## Calculated band gap and surface energy for films that contain yttrium

Each row holds one of 14 films that contain yttrium, with its band gap and surface energy as calculated by PBE in Quantum ESPRESSO.

| crystal | crystal structure | film | band gap (eV) | surface energy (J/m²) |
|---|---|---|---|---|
| YSc4N5(001) | I4/m | 9.2 Å | 0.188 | 1.05 |
| YAl2InN4(11-20) | P3m1 | 8.5 Å | 1.311 | 0.91 |
| LuYO3(11-20) | P3m1 | 7.2 Å | 2.743 | 1.39 |
| Y2Sc3N5(010) | Immm | 4.7 Å | 0.581 | 0.97 |
| YTaO4(010) | P2/c | 11.1 Å | 4.143 | 0.59 |
| YTeF(100) | P4/nmm | 6.1 Å | 1.256 | 0.56 |
| YIn3(111) | Cu3Au type | 5.4 Å | 0.000 | 0.72 |
| YB4(100) | P4/mbm | 7.1 Å | 0.000 | 2.41 |
| LaY(11-20) | R3m | 5.5 Å | 0.000 | 0.92 |
| LaYO3(11-20) | P3m1 | 9.5 Å | 2.776 | 1.04 |
| YO(001) | rock salt | 9.6 Å | 0.000 | 0.74 |
| Y2ScNbO7(010) | Cm | 9.6 Å | 3.670 | 1.16 |
| NaYS2(11-20) | R-3m | 4.0 Å | 3.123 | 0.63 |
| YScAlN3(11-20) | P3m1 | 4.8 Å | 0.682 | 2.30 |

The band gap varies without any clear dependence on the surface energy. The surface energy ranges from 0.56 J/m² for YTeF(100) to 2.41 J/m² for YB4(100).